**Calculated density and minimum optical phonon frequency of crystals of three elements**

Listed below are 12 crystals of three elements together with their density and minimum optical phonon frequency. Each value comes from a calculation with PBE in VASP 6.6.1.

| crystal | structure | density (g/cm³) | min. optical phonon at Γ (cm⁻¹) |
|---|---|---|---|
| Lu3InN | Pm-3m | 10.6 | 104.76 |
| Al3NiCu2 | P-3m1 | 5.7 | 106.63 |
| MgScAg2 | Heusler | 6.1 | 81.72 |
| Al2GaAs3 | I-4m2 | 4.1 | 79.96 |
| RbHgCl3 | cubic perovskite | 4.2 | 22.72 |
| TiWO5 | I4mm | 4.2 | −175.72 |
| Sc2GeTe4 | I-4m2 | 5.4 | −29.25 |
| RbSnBr3 | cubic perovskite | 3.7 | −28.63 |
| NaNO3 | R3m | 2.2 | −108.59 |
| AlIn2Sb3 | I-4m2 | 5.0 | 38.30 |
| Ga2BAs3 | Imm2 | 5.2 | 76.22 |
| TiGe2O6 | C222 | 2.9 | −75.33 |

The density and the minimum optical phonon frequency mostly move in the same direction. A crystal with a higher density usually also has a higher minimum optical phonon frequency. Comparing Sc2GeTe4 with Al2GaAs3 shows an exception. The density of Sc2GeTe4 is higher (5.4 g/cm³ against 4.1 g/cm³), while its minimum optical phonon frequency is lower (−29.25 cm⁻¹ against 79.96 cm⁻¹). Taking the 3 crystals that contain oxygen as one group, their mean density is 3.1 g/cm³. The remaining crystals have a mean of 5.6 g/cm³. At the upper end of the density values is Lu3InN, with 10.6 g/cm³. At the lower end is NaNO3, with 2.2 g/cm³.

For reading the phonon table: a negative frequency is an imaginary one, and its presence means that this form of the structure is not stable.